This entry covers 7 crystals of space group P3m1. Their mean nearest-neighbour distance, maximum zone-centre phonon frequency without LO shift and minimum optical phonon frequency come from PET-OMat-S+D3(BJ) calculations run in UPET 0.3.1.

| crystal | mean nearest-neighbour distance (Å) | max. phonon at Γ, no LO shift (cm⁻¹) | min. optical phonon at Γ (cm⁻¹) |
|---|---|---|---|
| GaInP2 | 2.4100 | 366.5 | 42.92 |
| Zn3CdSe2S2 | 2.4111 | 319.6 | 35.57 |
| GePbP2 | 2.4158 | 403.0 | 38.10 |
| Mo2TeS3 | 2.4568 | 448.4 | 30.65 |
| Hg2SeS | 2.5978 | 265.2 | 16.19 |
| ScInSe3 | 2.6032 | 265.0 | 28.06 |
| ZnCd2Te2Se | 2.6374 | 211.2 | 22.58 |

The largest mean nearest-neighbour distance belongs to ZnCd2Te2Se, and the smallest to GaInP2. A higher minimum optical phonon frequency tends to come with a smaller mean nearest-neighbour distance in this table. GePbP2 does not fit this tendency. Its minimum optical phonon frequency is higher than that of Zn3CdSe2S2 (38.10 cm⁻¹ against 35.57 cm⁻¹), yet its mean nearest-neighbour distance is larger (2.4158 Å against 2.4111 Å).